Computed volume per atom and band gap across crystals of space group C2/m that contain sulfur

Below are the calculated volume per atom and band gap of 11 crystals of space group C2/m that contain sulfur. All values were obtained with r2SCAN in the unnamed code.

| crystal | volume per atom (Å³) | band gap (eV) |
|---|---|---|
| Cs3LaLu2S6 | 29.48 | 2.583 |
| Ba5SeS4 | 33.85 | 2.493 |
| NaLi2Bi3S6 | 22.37 | 1.797 |
| CdPbS2 | 23.46 | 0.988 |
| Zr2PtSnS8 | 22.83 | 0.797 |
| Pb3Se2S | 28.51 | 0.678 |
| GeSnSeS3 | 22.55 | 0.466 |
| Ca4NbSbS8 | 24.51 | 0.000 |
| Zn6Se5S | 18.36 | 0.000 |
| Zn6SeS5 | 16.65 | 0.000 |
| Zn2SeS | 17.54 | 0.000 |

- Crystals with a larger band gap tend to have a larger volume per atom.
- The tendency does not hold for NaLi2Bi3S6 and Ca4NbSbS8. Although NaLi2Bi3S6 has the larger band gap, 1.797 eV compared with 0.000 eV, its volume per atom of 22.37 Å³ is smaller than the 24.51 Å³ of Ca4NbSbS8.
- Averaged over the 3 crystals that contain zinc, the volume per atom is 17.52 Å³, against 25.95 Å³ for the rest.